Point defects in crystals that contain phosphorus, distance to the site's neighbours and change in volume per atom

This page lists the distance to the site's neighbours and change in volume per atom of 9 point defects in crystals that contain phosphorus. I calculated all values with PET-OMat-S in UPET.

| crystal | crystal structure | defect | mean distance to neighbours (Å) | change in volume (%) |
|---|---|---|---|---|
| GaP | zinc blende | Te-doped, cell of 32 atoms | 2.682 | 2.53 |
| Al3GaAs2P2 | Cm | Cd-doped, cell of 32 atoms | 2.577 | 1.49 |
| Ga5As3P2 | R3m | Se-doped, cell of 30 atoms | 2.581 | 0.81 |
| Al2In3As4P | R3m | Ga-doped, cell of 30 atoms | 2.541 | 0.13 |
| GaIn2P3 | P3m1 | Cd-doped, +0.5% biaxial strain in the (0001) plane, cell of 24 atoms | 2.542 | 0.17 |
| KMnP | P4/nmm | 25% Rb, −1.5% biaxial strain in the (001) plane | 3.387 | 2.41 |
| Au2PbP2 | Cmcm | S-doped, cell of 30 atoms | 2.398 | 0.75 |
| Zn2PBr | R3m | Si-doped, +1% biaxial strain in the (0001) plane, cell of 28 atoms | 2.378 | -0.26 |
| Ti2AlPt2P | R3m | Co-doped, cell of 24 atoms | 2.446 | -2.29 |

Distance to the site's neighbours ranges from 2.378 Å for Si-doped Zn2PBr up to 3.387 Å for KMnP with 25% Rb. I see a general tendency for a larger distance to the site's neighbours to go with a larger change in volume per atom. One case against the trend: for Ga-doped Al2In3As4P the distance to the site's neighbours is 2.541 Å and the change in volume per atom is 0.13 %, for S-doped Au2PbP2 the distance to the site's neighbours is 2.398 Å and the change in volume per atom is 0.75 %. The larger distance to the site's neighbours here comes with the smaller change in volume per atom.